# Crystals of space group Pm that contain tellurium: lattice parameter b and volume per atom

For 10 crystals of space group Pm that contain tellurium we tabulate the lattice parameter b and volume per atom. These are computed results, obtained with LDA using CP2K.

```
crystal,b (Å),volume per atom (Å³)
TiMoTe2Se2,3.46,22.7
Al4Te2SeS,3.84,26.3
Ga4Te2SeS,3.86,25.8
Sb2P2Te3Se3,3.91,26.7
In4Te2SeS,4.11,30.5
Sn2Pb6TeSe7,4.26,27.3
Cd4TeSeS2,4.26,27.2
Bi2Sb2Te5Se,4.29,31.4
GaInBi4Sb2Te12,4.31,31.6
Mg2Hg2Te3Se,4.50,31.8
```

The lattice parameter b and the volume per atom tend to rise together: a larger lattice parameter b mostly goes with a larger volume per atom. One case running against this is Cd4TeSeS2, whose lattice parameter b (4.26 Å) exceeds that of In4Te2SeS (4.11 Å) while its volume per atom (27.2 Å³) is smaller than that of In4Te2SeS (30.5 Å³). The series Al4Te2SeS 3.84 Å, Ga4Te2SeS 3.86 Å, In4Te2SeS 4.11 Å replaces one element by the next one down its group, and the lattice parameter b grows each time.